### Table of maximum gap near the Fermi level and maximum atomic spin moment for point defects in crystals that contain tin

Below are maximum gap near the Fermi level and maximum atomic spin moment of 15 point defects in crystals that contain tin, all computed with PBE using VASP.

| crystal | crystal structure | defect | max. gap near the Fermi level (eV) | max. spin moment of an atom (μB) |
|---|---|---|---|---|
| ZnCdSn2O6 | R3 | Cd vacancy, cell of 39 atoms | 1.2 | 0.2 |
| SiSnC2 | P6_3mc | 25% Bi | 0.3 | 0.4 |
| Na6Sn2S7 | C2/c | Nb-doped, cell of 30 atoms | 2.0 | 0.5 |
| SiSn3O8 | R-3 | N-doped, cell of 24 atoms | 0.9 | 0.5 |
| SnSe2 | I-42d | As-doped, cell of 30 atoms | 0.5 | 0.4 |
| Cs4SnS4 | P-43m | N-doped, cell of 36 atoms | 1.2 | 0.6 |
| Li2CdSnS4 | Pmn2_1 | Cl-doped, cell of 32 atoms | 1.1 | 0.3 |
| ZnAl6SnN8 | Pm | C-doped, cell of 32 atoms | 2.2 | 0.1 |
| Ge2SnN4 | Cc | Al-doped, cell of 28 atoms | 0.7 | 0.1 |
| TiMn2SnO6 | R3 | Sc-doped, cell of 40 atoms | 0.7 | 4.4 |
| HfSnS4 | I-4 | Mo-doped, cell of 30 atoms | 1.3 | 1.3 |
| Rb2CaSnCl6 | R3 | Sr-doped, cell of 30 atoms | 2.0 | 0.4 |
| HfSn3O8 | Pmmm | Sn vacancy (site 1 of 3), cell of 23 atoms | 1.4 | 0.5 |
| Hf2TiSnO8 | P2 | As-doped, cell of 48 atoms | 0.8 | 0.3 |
| HfSn3C4 | P-43m | Sn vacancy, cell of 31 atoms | 0.7 | 0.2 |

The largest maximum gap near the Fermi level belongs to C-doped ZnAl6SnN8 (2.2 eV), the smallest to SiSnC2 with 25% Bi (0.3 eV). Here the maximum gap near the Fermi level and the maximum atomic spin moment are not clearly related.